Below, 8 point defects in crystals that contain lanthanum are listed together with their maximum shift of a host atom and defect formation energy. All values were computed in UPET with PET-OMAD-S.

```
crystal	crystal structure	defect	max. shift of a host atom (Å)	defect formation energy (eV)
La8Pt5Ir	I-4	Pt-on-La antisite (next to 3 Pt), cell of 28 atoms	0.81	0.6
LaAlSi	I4_1md	La-on-Al antisite, cell of 30 atoms	0.29	1.0
LaB6	Pm-3m	B interstitial, cell of 29 atoms	0.78	3.2
LaPt5	P6/mmm	B interstitial, cell of 37 atoms	0.86	0.3
LaBi	rock salt	La interstitial, cell of 33 atoms	0.30	2.7
LaAgSb2	P4/nmm	Sb vacancy (4-fold site), cell of 31 atoms	0.19	1.6
LaHg2	P6/mmm	Hg-on-La antisite, cell of 36 atoms	0.10	-0.1
La2BiO2	I4/mmm	Bi vacancy, cell of 24 atoms	0.05	1.0
```

Among these crystals, the B interstitial in LaB6 has the highest defect formation energy (3.2 eV) and the Hg-on-La antisite in LaHg2 the lowest defect formation energy (−0.1 eV). A comparison of the maximum shift of a host atom and defect formation energy columns reveals no consistent trend. The defects are neutral, and their energies refer to atoms exchanged with the pure elements.